### Volume per atom and band gap for a set of crystals of two elements

Here we collect calculated values of the volume per atom and band gap for 15 crystals of two elements. Every value comes from PBE+D4 calculations run in VASP 6.6.1.

| crystal | structure | volume per atom (Å³) | band gap (eV) |
|---|---|---|---|
| Ca3Lu | Cu3Au type | 37.85 | 0.0 |
| Bi4Te3 | R-3m | 33.85 | 0.2 |
| InSe | P6_3/mmc | 29.57 | 0.3 |
| In3Se | Cu3Au type | 26.02 | 0.0 |
| InP | zinc blende | 25.55 | 0.6 |
| MoTe2 | P6_3/mmc | 24.30 | 0.7 |
| As2Se | I4_1/amd | 21.12 | 0.0 |
| SiO2 | I4/mmm | 17.78 | 5.4 |
| NaH | rock salt | 13.78 | 3.9 |
| TiSi2 | Immm | 13.76 | 0.0 |
| NiSi2 | fluorite | 12.95 | 0.0 |
| AlN | wurtzite | 10.38 | 4.2 |
| ZrB2 | P6/mmm | 10.04 | 0.0 |
| TiC | rock salt | 9.98 | 0.0 |
| BN | Fmm2 | 8.92 | 3.6 |

The band gap and the volume per atom show no obvious connection across these crystals.